Calculations with PET-MAD-S 1.6 in UPET 0.3.1 provide the distance to the site's neighbours, change in volume per atom and substitution energy of 8 rhenium-doped crystals, which are given in the table below.

```
crystal,crystal structure,defect,mean distance to neighbours (Å),change in volume (%),substitution energy (eV)
MoP,WC type,"Re-doped, cell of 36 atoms",2.4416,-0.185,0.895
Mo,bcc,"Re-doped, cell of 32 atoms",2.7326,-0.194,0.138
Pd,fcc,"Re-doped, cell of 27 atoms",2.7092,-0.224,-0.227
TiN,rock salt,"Re-doped, cell of 32 atoms",2.1486,-0.242,5.063
MoSiGe,I4mm,"Re-doped, cell of 27 atoms",2.6566,-0.305,0.539
NbN,NiAs type,"Re-doped, cell of 36 atoms",2.1638,-0.456,4.405
TaW2,P-3m1,"Re-doped, cell of 27 atoms",2.7591,-0.750,-0.056
CdS,zinc blende,"Re-doped, cell of 32 atoms",2.2841,-1.522,4.385
```

The highest substitution energy is found for Re-doped TiN and the lowest for Re-doped Pd. In general, a higher substitution energy goes together with a smaller distance to the site's neighbours. Not every pair follows this pattern. For Re-doped Mo the substitution energy is 0.138 eV and for Re-doped Pd it is -0.227 eV, so Re-doped Mo has the higher substitution energy, yet the distance to the site's neighbours of Re-doped Mo, 2.7326 Å, is larger than the 2.7092 Å of Re-doped Pd. Defect energies are given for neutral defects, with atoms exchanged with the pure elements.